### Tabulated work function and density of states near the Fermi level for films with (10-10) faces that contain silicon

Calculated values of the work function and density of states near the Fermi level are given below for 8 films with (10-10) faces that contain silicon. They were obtained with r2SCAN, using the unnamed code. The geometries had been obtained in advance by relaxation with PBE.

```
crystal            crystal structure    film  work function (eV)  DOS within 0.2 eV of the Fermi level (states/eV per atom)
Zr3VRu3Si2(10-10)              P-62m  11.5 Å                 3.4                                                       0.78
TiCoSi(10-10)                  P-62m  20.9 Å                 4.0                                                       0.80
NbReSi(10-10)                  P-62m  17.9 Å                 4.5                                                       0.49
Ni3W2Si(10-10)              P6_3/mmc   4.1 Å                 4.5                                                       1.22
TiReSi(10-10)                  P-62m   7.9 Å                 4.6                                                       0.74
NiPdSi(10-10)                  P-62m  21.3 Å                 4.7                                                       0.27
PdPtSi(10-10)                  P-62m  22.4 Å                 4.9                                                       0.22
Co2NiSi6(10-10)                P-3m1  13.2 Å                 5.0                                                       0.35
```

In general, a larger work function is accompanied by a lower density of states near the Fermi level, although the relation is not strict. The tendency does not hold for Ni3W2Si(10-10) and Zr3VRu3Si2(10-10). Here Ni3W2Si(10-10) has the larger work function (4.5 eV, against 3.4 eV for Zr3VRu3Si2(10-10)), but its density of states near the Fermi level, 1.22 states/eV per atom, is higher than the 0.78 states/eV per atom found for Zr3VRu3Si2(10-10). The work function ranges from 3.4 eV for Zr3VRu3Si2(10-10) to 5.0 eV for Co2NiSi6(10-10).